Comparing crystals that contain sulfur by mean nearest-neighbour distance, formation energy and density

This page gives calculated mean nearest-neighbour distance, formation energy and density for 13 crystals that contain sulfur. The calculations were done in UPET at the PET-OMat-S level. The mean atomic mass column is taken from the formula rather than from the calculations.

| crystal | mean nearest-neighbour distance (Å) | mean atomic mass (u) | formation energy (eV/atom) | density (g/cm³) |
|---|---|---|---|---|
| Ta2SiS (Amm2) | 2.4649 | 105.51 | -0.15 | 10.474 |
| MnGeS2 (C2/m) | 2.6229 | 47.92 | -0.36 | 4.272 |
| LiDyS2 (R-3m) | 2.7323 | 58.39 | -1.86 | 4.751 |
| CdPbS2 (P3m1) | 2.6451 | 95.93 | -0.49 | 5.167 |
| Hg2TeS (R-3m) | 2.8928 | 140.21 | 0.05 | 9.181 |
| Pb4TeSe2S (R3m) | 3.0957 | 143.30 | -0.52 | 7.793 |
| LiBS2 (R3m) | 1.9693 | 20.47 | -0.54 | 2.224 |
| Rb4MoSe3S (R3m) | 2.8635 | 78.53 | -0.84 | 3.482 |
| BaNiS3 (P6_3/mmc) | 2.4918 | 58.44 | -0.91 | 4.421 |
| Pb10TeSeS8 (P-1) | 2.9916 | 126.75 | -0.53 | 7.478 |
| Fe2SbAsS2 (P-1) | 2.2837 | 62.08 | -0.39 | 6.620 |
| CuS2 (Pa-3) | 2.1729 | 42.56 | -0.10 | 4.322 |
| Pd4SeS7 (R3) | 2.2292 | 60.76 | -0.23 | 5.617 |

Of all crystals in the table, Pb4TeSe2S has the largest mean nearest-neighbour distance (3.0957 Å) and LiBS2 the smallest mean nearest-neighbour distance (1.9693 Å). On the whole, the mean atomic mass and the mean nearest-neighbour distance go up together: a higher mean atomic mass tends to come with a larger mean nearest-neighbour distance. Ta2SiS and LiDyS2 do not follow this. The mean atomic mass of Ta2SiS is higher (105.51 u versus 58.39 u), but its mean nearest-neighbour distance of 2.4649 Å is smaller than the 2.7323 Å of LiDyS2.